**Volume per atom and density for a set of crystals of three elements**

Using UPET with PET-OMAD-S+D3(BJ), we obtained the volume per atom and density of 16 crystals of three elements, listed below. Mean atomic masses are taken from the chemical formulas rather than from the calculations.

| crystal | structure | mean atomic mass (u) | volume per atom (Å³) | density (g/cm³) |
|---|---|---|---|---|
| SiGeO4 | P2_1/c | 27.45 | 8.498 | 5.36 |
| Al2GaN3 | Cmc2_1 | 27.62 | 10.583 | 4.33 |
| GaAlN2 | Pmn2_1 | 31.18 | 10.735 | 4.82 |
| LiTaO3 | P4/mbm | 47.18 | 11.090 | 7.06 |
| WMoO4 | P-6m2 | 57.30 | 11.255 | 8.45 |
| ZrSi5N8 | Pm | 24.55 | 11.305 | 3.61 |
| Ga4InN5 | I-4m2 | 46.37 | 11.924 | 6.46 |
| ZrHf3O8 | C2/m | 62.89 | 12.299 | 8.49 |
| YIn2N3 | P-3m1 | 60.09 | 12.806 | 7.79 |
| AlB5P6 | P-6m2 | 22.24 | 16.424 | 2.25 |
| MgZn4S5 | R3m | 44.61 | 19.276 | 3.84 |
| AlGa2P3 | I-4m2 | 43.23 | 19.690 | 3.65 |
| Zn3Se2S | Imm2 | 64.36 | 20.608 | 5.19 |
| Ga6As5P | P3m1 | 68.66 | 21.548 | 5.29 |
| SrIn2P2 | P6_3/mmc | 75.84 | 24.737 | 5.09 |
| GaAlSb2 | P-4m2 | 85.06 | 27.852 | 5.07 |

Crystals with a higher mean atomic mass tend to have a larger volume per atom as well. For LiTaO3 and AlB5P6 the pattern is reversed: LiTaO3 leads in mean atomic mass (47.18 u against 22.24 u), yet its volume per atom is smaller (11.090 Å³ against 16.424 Å³). Another counterexample comes from WMoO4 and AlGa2P3. Although WMoO4 shows the higher mean atomic mass of the two, at 57.30 u against 43.23 u, its volume per atom is smaller, with 11.255 Å³ for WMoO4 and 19.690 Å³ for AlGa2P3.